# Point defects in crystals that contain ruthenium: change in volume per atom and distance to the site's neighbours

For each of 9 point defects in crystals that contain ruthenium, the table gives the change in volume per atom and distance to the site's neighbours as calculated with PBE in VASP.

```
crystal,crystal structure,defect,change in volume (%),mean distance to neighbours (Å)
MgRuSn4,I4/mcm,"Pt-doped, cell of 24 atoms",2.218,2.927
Pt3Ru5,Pmm2,16.7% Au,0.919,2.787
NiRuSi2,Pmn2_1,6.25% Al,0.481,2.523
RuAs2,Pnnm,"Rh-doped, cell of 24 atoms",0.325,2.500
LaRu3Si2,P6/mmm,8.33% Ga,0.299,2.563
Al4CoRu,R-3m,6.25% Ge,-0.215,2.406
Ba2LaRuO6,R-3,"Ca-doped, cell of 40 atoms",-1.585,2.320
RuBiO3,R3c,"Hf-doped, cell of 30 atoms",-1.693,2.156
LiRuF6,R-3,"Co-doped, cell of 32 atoms",-3.215,1.784
```

The distance to the site's neighbours ranges from 1.784 Å for Co-doped LiRuF6 to 2.927 Å for Pt-doped MgRuSn4. Where the distance to the site's neighbours is larger, the change in volume per atom is generally larger too. The tendency does not hold for LaRu3Si2 with 8.33% Ga and NiRuSi2 with 6.25% Al. Here the crystal with the larger distance to the site's neighbours, LaRu3Si2 with 8.33% Ga (2.563 Å against 2.523 Å), has the smaller change in volume per atom (0.299 % against 0.481 %).